For 11 crystals of space group P-6m2, the table gives the density and volume per atom calculated with SevenNet-0 in SevenNet 0.13.0. No calculation is involved in the mean atomic mass, which is taken from the formula.

```
crystal,density (g/cm³),volume per atom (Å³),mean atomic mass (u)
Mg7Zn,2.25,21.7,29.4
BaSrO2,5.43,19.6,64.2
LiYGa4,5.51,18.8,62.5
AlNi4As3,7.06,14.3,60.8
RhRu5,12.01,14.0,101.4
RhRu9,12.02,14.0,101.3
TiPdRu2Si2,8.27,13.8,68.8
Co3Ge2,8.21,13.0,64.4
Mo2SiC,7.44,12.9,58.0
ZrHf5N6,12.53,11.8,89.0
Co8SiGe3,8.69,11.4,59.8
```

As a rule, a higher density goes with a smaller volume per atom in this table, though not in every case. Compared with Mo2SiC, RhRu5 has the higher density (12.01 g/cm³ against 7.44 g/cm³), yet its volume per atom, at 14.0 Å³ against 12.9 Å³, is larger. Density is the mean atomic mass divided by the volume per atom. For RhRu5, the mean atomic mass of 101.4 u against 58.0 u for Mo2SiC more than makes up for its larger volume per atom, which is why RhRu5 is the denser crystal. Of the crystals in the table, 3 contain silicon. Their mean volume per atom is 12.7 Å³, while the remaining ones average 15.9 Å³. Volume per atom ranges from 11.4 Å³ for Co8SiGe3 to 21.7 Å³ for Mg7Zn.